### Table of minimum direct gap, density and mean nearest-neighbour distance for crystals of space group Immm

We calculated the minimum direct gap, density and mean nearest-neighbour distance of 10 crystals of space group Immm with PBEsol, using the unnamed plane-wave code. The table collects the results. Mean atomic mass is given for reference. It is determined by the formula, not computed.

| crystal | minimum direct gap (eV) | density (g/cm³) | mean nearest-neighbour distance (Å) | mean atomic mass (u) |
|---|---|---|---|---|
| La2TaN3O | 0.20 | 8.41 | 2.13 | 74 |
| Li2PtO2 | 1.91 | 7.71 | 1.95 | 48 |
| Zr4TiO10 | 1.93 | 6.05 | 2.14 | 38 |
| Mg3Cd2O5 | 1.88 | 5.77 | 2.14 | 38 |
| ZrTiSi2O8 | 1.31 | 4.61 | 1.84 | 27 |
| NaLiCu2O2 | 1.56 | 3.94 | 1.92 | 32 |
| Li2NiO2 | 1.02 | 3.79 | 1.90 | 21 |
| NaLiCu2Se2 | 0.79 | 3.49 | 2.40 | 52 |
| Li2Cu2NCl | 1.73 | 3.33 | 1.93 | 32 |
| NaLiCu2S2 | 1.59 | 2.78 | 2.27 | 37 |

Knowing the density of a crystal in this table tells us little about its minimum direct gap. The minimum direct gap ranges from 0.20 eV for La2TaN3O up to 1.93 eV for Zr4TiO10.